Calculated Poisson's ratio, elastic constant C12, formation energy and elastic constant C44 for crystals that contain selenium

We look at 7 crystals that contain selenium in this table. The Poisson's ratio, elastic constant C12, formation energy and elastic constant C44 were calculated with revPBE+D3(BJ), using CP2K.

| crystal | structure | Poisson's ratio | C12 (GPa) | formation energy (eV/atom) | C44 (GPa) |
|---|---|---|---|---|---|
| Cd3Hg2SeS4 | R3m | 0.398 | 48.46 | -0.50 | 10 |
| Cd2HgSe2S | I-4m2 | 0.394 | 37.06 | -0.46 | 19 |
| Cd5TeSe4 | I-4m2 | 0.387 | 32.56 | -0.46 | 17 |
| Cd2HgTe2Se | I-4m2 | 0.384 | 31.16 | -0.35 | 16 |
| Zn2Cd3SeS4 | R3m | 0.372 | 46.54 | -0.72 | 14 |
| Zn2Hg2SeS3 | P3m1 | 0.368 | 48.61 | -0.49 | 15 |
| AgSe3 | Im-3m | 0.358 | 55.01 | -0.01 | 19 |

The highest formation energy belongs to AgSe3 (-0.01 eV/atom). The lowest formation energy belongs to Zn2Cd3SeS4 (-0.72 eV/atom). Compare the formation energy with the elastic constant C44. On the whole, a higher formation energy comes with a higher elastic constant C44. Take Cd2HgTe2Se and Cd2HgSe2S. The formation energy of Cd2HgTe2Se is higher, -0.35 eV/atom against -0.46 eV/atom. But its elastic constant C44 is lower, 16 GPa against 19 GPa. The mean formation energy is -0.54 eV/atom for the 4 crystals that contain sulfur. It is -0.27 eV/atom for all the others.